### Results for crystals that contain barium: shear modulus and maximum atomic spin moment

We consider 11 crystals that contain barium. Their shear modulus and maximum atomic spin moment were computed in the unnamed plane-wave code at the r2SCAN level and are listed below.

| crystal | structure | shear modulus (GPa) | max. spin moment of an atom (μB) |
|---|---|---|---|
| Ba2TiRuO6 | P4/mmm | 108.9 | 1.1 |
| BaCaAlRuO6 | F-43m | 108.7 | 1.7 |
| Ba2AlRuO6 | Fm-3m | 102.9 | 1.7 |
| Ba2AlOsO6 | Fm-3m | 101.0 | 1.3 |
| Ba2GaOsO6 | Fm-3m | 90.1 | 1.4 |
| Ba2NbRuO6 | Fm-3m | 76.3 | 0.6 |
| Ba2Fe2Se2OF2 | I4/mmm | 35.9 | 3.5 |
| Ba2Fe2H2Se2O | I4/mmm | 33.5 | 3.5 |
| BaSrMn2F12 | R-3m | 28.0 | 2.6 |
| Ba2Fe2Se2Cl2O | I4/mmm | 20.8 | 3.5 |
| BaMnF6 | Fm-3m | 15.1 | 2.6 |

The maximum atomic spin moment and the shear modulus tend to move in opposite directions. Where the maximum atomic spin moment is larger, the shear modulus is mostly lower. BaCaAlRuO6 is an exception. Its maximum atomic spin moment is larger than that of Ba2NbRuO6 (1.7 μB against 0.6 μB). Yet its shear modulus, 108.7 GPa, is higher than that of Ba2NbRuO6, 76.3 GPa. The same holds for Ba2Fe2Se2OF2 and BaMnF6. The maximum atomic spin moment of Ba2Fe2Se2OF2 is 3.5 μB, and that of BaMnF6 is 2.6 μB. Thus Ba2Fe2Se2OF2 has the larger maximum atomic spin moment. Its shear modulus of 35.9 GPa is nevertheless higher than the 15.1 GPa of BaMnF6. Among these crystals, the shear modulus of Ba2TiRuO6 is highest, namely 108.9 GPa. That of BaMnF6 is lowest, namely 15.1 GPa. Consider the 3 crystals that contain fluorine. Their mean shear modulus is 26.3 GPa. The remaining crystals average 80.3 GPa.